Computed shear modulus and maximum zone-centre phonon frequency without LO shift of selected crystals of space group P2/m

For 9 crystals of space group P2/m, the shear modulus and maximum zone-centre phonon frequency without LO shift were computed with SevenNet-0+D3(BJ), using SevenNet 0.13.0. The results are given in the table.

```
crystal	shear modulus (GPa)	max. phonon at Γ, no LO shift (cm⁻¹)
Li6LaYP4	37.7	436.4
Li6LaYAs4	33.5	405.1
RbKBi2F8	22.3	420.3
Li6LaYSb4	21.2	346.0
HfPtS4	16.0	339.9
Li6LaYBi4	15.9	337.1
HfPtSe4	13.5	204.1
In4Se3S3	11.4	258.9
TaSbBr8	6.0	229.3
```

The maximum zone-centre phonon frequency without LO shift is highest for Li6LaYP4 (436.4 cm⁻¹) and lowest for HfPtSe4 (204.1 cm⁻¹). Crystals with a higher shear modulus mostly have a higher maximum zone-centre phonon frequency without LO shift as well, though this is a tendency and not a strict rule. The trend does not hold for Li6LaYAs4 and RbKBi2F8. The shear modulus is 33.5 GPa for Li6LaYAs4 and 22.3 GPa for RbKBi2F8, while the maximum zone-centre phonon frequency without LO shift is 405.1 cm⁻¹ and 420.3 cm⁻¹ respectively, so the maximum zone-centre phonon frequency without LO shift of Li6LaYAs4 is lower. Averaged over the 4 crystals that contain lanthanum, the maximum zone-centre phonon frequency without LO shift is 381.1 cm⁻¹. For the remaining crystals the mean is 290.5 cm⁻¹.